The table lists the formation energy and volume per atom of 13 crystals that contain silicon, calculated with revTPSS in VASP. The mean atomic mass in the table follows from the formula rather than from the calculations.

<table>
<tr><th>crystal</th><th>structure</th><th>formation energy (eV/atom)</th><th>volume per atom (Å³)</th><th>mean atomic mass (u)</th></tr>
<tr><td>SiC</td><td>NiAs type</td><td>0.314</td><td>8.3</td><td>20.05</td></tr>
<tr><td>Si4GeSn3</td><td>Cmm2</td><td>0.141</td><td>25.5</td><td>67.64</td></tr>
<tr><td>SiGe4Sn5</td><td>Cm</td><td>0.059</td><td>28.4</td><td>91.22</td></tr>
<tr><td>BeSiAs2</td><td>R3m</td><td>−0.151</td><td>19.0</td><td>46.74</td></tr>
<tr><td>VW3Si4Ge4</td><td>Imm2</td><td>−0.323</td><td>13.9</td><td>83.78</td></tr>
<tr><td>Ti3VSi4Ge4</td><td>Imm2</td><td>−0.436</td><td>14.4</td><td>49.78</td></tr>
<tr><td>Fe2CoSi</td><td>F-43m</td><td>−0.459</td><td>10.6</td><td>49.68</td></tr>
<tr><td>TiV4Si3</td><td>I4/mcm</td><td>−0.652</td><td>13.1</td><td>41.99</td></tr>
<tr><td>RuSi</td><td>CsCl type</td><td>−0.782</td><td>12.4</td><td>64.58</td></tr>
<tr><td>Ti2Pt2SiGe</td><td>P-4m2</td><td>−0.862</td><td>17.0</td><td>97.77</td></tr>
<tr><td>Mg4Si2GeSnN8</td><td>P1</td><td>−0.866</td><td>11.9</td><td>28.55</td></tr>
<tr><td>Mg4SiSnO8</td><td>P3m1</td><td>−2.465</td><td>11.4</td><td>26.57</td></tr>
<tr><td>Hf2SiSnO8</td><td>I-4m2</td><td>−2.753</td><td>12.0</td><td>52.65</td></tr>
</table>

The smallest volume per atom belongs to SiC (8.3 Å³), the largest volume per atom to SiGe4Sn5 (28.4 Å³). As a rule, the mean atomic mass is higher where the volume per atom is larger.

Compare BeSiAs2 with RuSi: the volume per atom is 19.0 Å³ for BeSiAs2 and 12.4 Å³ for RuSi, while the mean atomic mass is 46.74 u and 64.58 u. So the crystal with the larger volume per atom here has the lower mean atomic mass. Si4GeSn3 and Ti2Pt2SiGe also break the tendency: Si4GeSn3 has the larger volume per atom, 25.5 Å³ against 17.0 Å³, but its mean atomic mass of 67.64 u is lower than the 97.77 u of Ti2Pt2SiGe. The mean volume per atom is 18.5 Å³ among the 6 crystals that contain germanium, compared with 12.4 Å³ among the others.